### A survey of crystals of space group P3m1: computed minimum direct gap, mean nearest-neighbour distance and density

Calculations with VASP 6.6.1 at the PBE+D3(BJ) level supply the minimum direct gap, mean nearest-neighbour distance and density of the 9 crystals of space group P3m1 assembled in the table. The mean atomic mass requires no calculation, since it is fixed by the formula of each crystal.

| crystal | mean atomic mass (u) | minimum direct gap (eV) | mean nearest-neighbour distance (Å) | density (g/cm³) |
|---|---|---|---|---|
| GaTlS2 | 84.56 | 0.25 | 2.481 | 5.836 |
| AgAuIBr | 127.91 | 0.28 | 2.804 | 7.468 |
| YGaSe3 | 79.11 | 0.32 | 2.553 | 5.026 |
| AlGa4In3Se8 | 80.13 | 0.62 | 2.538 | 5.080 |
| Al2Tl2Se3S | 91.46 | 0.63 | 2.557 | 5.796 |
| Zr2Se3S | 75.24 | 0.89 | 2.642 | 5.265 |
| HfPbN2 | 103.43 | 1.09 | 2.117 | 8.897 |
| HfSn2SeS5 | 72.80 | 1.19 | 2.584 | 5.320 |
| ZrAsBr | 82.02 | 1.60 | 2.686 | 5.362 |

The mean nearest-neighbour distance spans the range from 2.117 Å for HfPbN2 to 2.804 Å for AgAuIBr. Within this table, the minimum direct gap and the mean nearest-neighbour distance show no clear relation to each other.